### Maximum shift of a host atom and defect formation energy across point defects in crystals that contain silver

This screening covered 18 point defects in crystals that contain silver. Their maximum shift of a host atom and defect formation energy were computed with PET-MAD-S 1.6 in UPET and are collected in the table.

| crystal | crystal structure | defect | max. shift of a host atom (Å) | defect formation energy (eV) |
|---|---|---|---|---|
| AlCuAg | P3m1 | Al vacancy, cell of 26 atoms | 0.09 | 0.97 |
| ThAgPO | P4/nmm | F interstitial, cell of 33 atoms | 0.17 | -2.10 |
| AlAgSb4O12 | P2/m | Sb vacancy (site 1 of 2), cell of 35 atoms | 0.31 | 9.11 |
| CaAg2P2 | I4/mmm | Ca-on-Ag antisite, cell of 25 atoms | 0.13 | -1.12 |
| LiAgIr2O6 | R3 | Ir vacancy (site 1 of 2), cell of 39 atoms | 1.20 | 2.08 |
| ZnAgPt2 | Pmmm | Pt vacancy, +1% biaxial strain in the (100) plane, cell of 31 atoms | 0.23 | 0.93 |
| AgPb | CsCl type | Pb vacancy, cell of 31 atoms | 0.64 | 0.36 |
| Ag4Bi4Se7S | R3m | Ag interstitial, cell of 33 atoms | 2.16 | 0.84 |
| K2Ag2TeSe | P4mm | K interstitial, cell of 25 atoms | 0.40 | 0.71 |
| Ta3Ag | Pm-3n | Ag vacancy, cell of 31 atoms | 0.05 | 2.34 |
| Al3Cu3AgPt5 | P2/m | Cu vacancy (next to 4 Al and 8 Pt), cell of 23 atoms | 0.14 | 0.98 |
| AgO | I4_1/a | O vacancy, cell of 31 atoms | 0.34 | 0.88 |
| Al4Ag3 | I4/mmm | Al vacancy (next to 4 Ag and 8 Al), cell of 34 atoms | 0.06 | 0.71 |
| YAg | CsCl type | Y-on-Ag antisite, cell of 32 atoms | 0.15 | 2.57 |
| CaAg | Cmcm | Ag vacancy, cell of 23 atoms | 0.09 | 0.74 |
| Ta2Nb2Al10CuAg | I4/mmm | Nb vacancy, cell of 31 atoms | 0.58 | 2.39 |
| ZnAg6Sn | Pmm2 | Ag-on-Sn antisite, cell of 32 atoms | 0.04 | 0.01 |
| CuAg11Sn4 | Fmm2 | Ag vacancy (site 4 of 5), cell of 31 atoms | 0.11 | 0.43 |

The maximum shift of a host atom and the defect formation energy appear to vary independently here. For the other crystals the mean defect formation energy is 0.67 eV, whereas the 5 crystals that contain aluminium average 2.83 eV. The defect formation energy ranges from -2.10 eV for the F interstitial in ThAgPO to 9.11 eV for the Sb vacancy in AlAgSb4O12.